For 13 crystals that contain barium, the table gives the band gaps as calculated with PBEsol in VASP 6.6.1. The structures come from an earlier relaxation with r2SCAN. The column of mean atomic mass needs no calculation. We read it off the formula.

| crystal | structure | band gap (eV) | mean atomic mass (u) |
|---|---|---|---|
| Ba3Zr2Te7 | I4/mmm | 0.000 | 124.0 |
| BaCd2P2 | P-3m1 | 0.682 | 84.8 |
| BaTi3Pb2O9 | Cmmm | 1.634 | 56.0 |
| BaTiO3 | cubic perovskite | 1.735 | 46.6 |
| BaSr2Ti3O9 | P-3m1 | 1.753 | 40.0 |
| BaCa2Ti3O9 | Cmmm | 1.754 | 33.7 |
| Ba2TiSnO6 | Pmm2 | 2.019 | 53.7 |
| Ba3GaPO7 | P6_3mc | 3.293 | 52.1 |
| BaSrHfSnO6 | Pmmm | 3.432 | 61.8 |
| Ba3BPO7 | P6_3mc | 3.478 | 47.1 |
| Ba2LaSbO6 | C2/m | 4.059 | 63.1 |
| Ba2LaSbO6 | Fm-3m | 4.071 | 63.1 |
| Ba3Nb2O8 | R-3m | 4.498 | 55.8 |

We find the largest band gap for Ba3Nb2O8, at 4.498 eV, and the smallest band gap for Ba3Zr2Te7, at 0.000 eV. The band gap does not follow the mean atomic mass in any clear way across these crystals. BaTi3Pb2O9 and Ba3Nb2O8 have nearly the same mean atomic mass, 56.0 u and 55.8 u, yet their band gap differs clearly: 1.634 eV against 4.498 eV.

Measured band gaps are usually larger than those that PBEsol gives.